Crystals of space group R3: longitudinal speed of sound and density

Calculated longitudinal speed of sound and density for 9 crystals of space group R3 are given in the table. The calculations used PET-OMat-S as implemented in UPET.

```
crystal    longitudinal speed of sound (km/s)  density (g/cm³)
Pt4Bi3Sb5                                 3.5           11.359
AlGa5Sb6                                  4.0            5.089
Al2In7Ni6                                 4.6            7.762
Hf3Sn3N8                                  4.8            7.612
Al5In4Ni6                                 5.5            6.665
TiIn3O6                                   5.7            6.311
Ca3Si5Ge                                  6.1            2.822
Li2ZrWO6                                  6.3            5.754
Al2CoNiO6                                 8.4            4.906
```

Of the crystals listed, Al2CoNiO6 has the highest longitudinal speed of sound, at 8.4 km/s, while Pt4Bi3Sb5 has the lowest, at 3.5 km/s. Crystals with a higher longitudinal speed of sound tend to have a lower density, although the trend is not strict. Compare Al5In4Ni6 with AlGa5Sb6. The longitudinal speed of sound is 5.5 km/s for Al5In4Ni6 and 4.0 km/s for AlGa5Sb6, so it is higher for Al5In4Ni6, yet the density of Al5In4Ni6, 6.665 g/cm³, is higher than the 5.089 g/cm³ of AlGa5Sb6. For the 3 crystals that contain oxygen, the longitudinal speed of sound averages 6.8 km/s. The remaining crystals average 4.8 km/s.